**The minimum optical phonon frequency and shear modulus of crystals that contain tantalum as calculated**

Here we gather the calculated minimum optical phonon frequency and shear modulus of 12 crystals that contain tantalum. Every value was obtained with SevenNet-l3i5 using SevenNet.

```
crystal     structure  min. optical phonon at Γ (cm⁻¹)  shear modulus (GPa)
Ti2Ta3NbN6      P-6m2                               58                124.4
Cs3Ta2NbO9      P-3m1                             -267                108.7
TaNbP2           Imm2                              129                 98.5
ScTaO4         P2_1/c                               81                 92.3
TaNb5As2P4       Imm2                               57                 91.8
ScZrTaO6       P4_2nm                               65                 87.6
TaW6             Fmmm                               35                 77.7
Ta5Al2C3         R-3m                               40                 77.2
ScTaO4             Pc                               85                 66.1
TaRuPb2O6      P4/mmm                              -44                 66.1
Ta2As3           C2/m                               67                 43.0
LaTaTe2O2        R-3m                               40                 28.9
```

In this table, the shear modulus and the minimum optical phonon frequency show no clear relation to each other. Of all the crystals in the table, TaNbP2 has the highest minimum optical phonon frequency, at 129 cm⁻¹, whereas Cs3Ta2NbO9 has the lowest minimum optical phonon frequency, at -267 cm⁻¹.

In reading the phonon frequencies below, keep in mind that a negative value is the usual way of writing an imaginary one, which means that the structure cannot be stable in this form.